Calculated maximum shift of a host atom and defect formation energy for 8 point defects in crystals that contain carbon. Method: PET-OMAD-S. Code: UPET 0.3.1.

```
crystal  crystal structure                                      defect  max. shift of a host atom (Å)  defect formation energy (eV)
Ge7C                 P-43m            C interstitial, cell of 33 atoms                          0.661                          2.05
HfTa2C3             I4/mmm         Hf-on-Ta antisite, cell of 30 atoms                          0.037                         -0.87
Hf8C5                 R-3m   C vacancy (site 1 of 3), cell of 25 atoms                          0.053                          2.86
TaSi5C6               P3m1         Si-on-Ta antisite, cell of 48 atoms                          0.185                         -0.41
Al8BC5                R-3m            N interstitial, cell of 43 atoms                          0.542                         -1.36
Si5C3                   Pm  Si vacancy (site 3 of 5), cell of 31 atoms                          0.473                          0.12
HfTaC2              P4/mmm                Hf vacancy, cell of 31 atoms                          0.056                          6.84
Nb2CN                P-3m1           C-on-N antisite, cell of 36 atoms                          0.016                          1.66
```

No clear link between defect formation energy and maximum shift of a host atom in this table. Largest value of defect formation energy is for the Hf vacancy in HfTaC2 (6.84 eV). Smallest is for the N interstitial in Al8BC5 (-1.36 eV).

Defect energies are for atoms exchanged with the pure elements. The defects carry no charge.